## Calculated mean nearest-neighbour distance and surface energy for a set of films that contain platinum

The mean nearest-neighbour distance and surface energy shown below for 9 films that contain platinum were calculated with EAM, with every run done in LAMMPS 22 Jul 2025.

| crystal | crystal structure | film | mean nearest-neighbour distance (Å) | surface energy (J/m²) |
|---|---|---|---|---|
| CoNiPt(100) | P4/nmm | 5.3 Å | 2.448 | 2.585 |
| Ni4Pt(100) | C2/m | 3.6 Å | 2.462 | 2.381 |
| FeNi2Pt(110) | Pmmm | 8.4 Å | 2.475 | 2.192 |
| Fe2CoPt(110) | Pmmm | 6.3 Å | 2.491 | 2.169 |
| Fe4CoPt5(110) | P4/mmm | 5.7 Å | 2.566 | 2.643 |
| Cu3AgPt2(010) | Amm2 | 7.4 Å | 2.587 | 1.866 |
| PdPt(100) | P4/nmm | 8.2 Å | 2.670 | 2.127 |
| AuPt3(001) | C2/c | 4.6 Å | 2.704 | 1.053 |
| Zr2CuPt(110) | P4/mmm | 4.7 Å | 2.793 | 1.860 |

Where the mean nearest-neighbour distance is larger, the surface energy is usually lower. Compare Fe4CoPt5(110) and Ni4Pt(100). The mean nearest-neighbour distance of Fe4CoPt5(110) (2.566 Å) is larger than that of Ni4Pt(100) (2.462 Å), but the surface energy of Fe4CoPt5(110) (2.643 J/m²) is higher than that of Ni4Pt(100) (2.381 J/m²).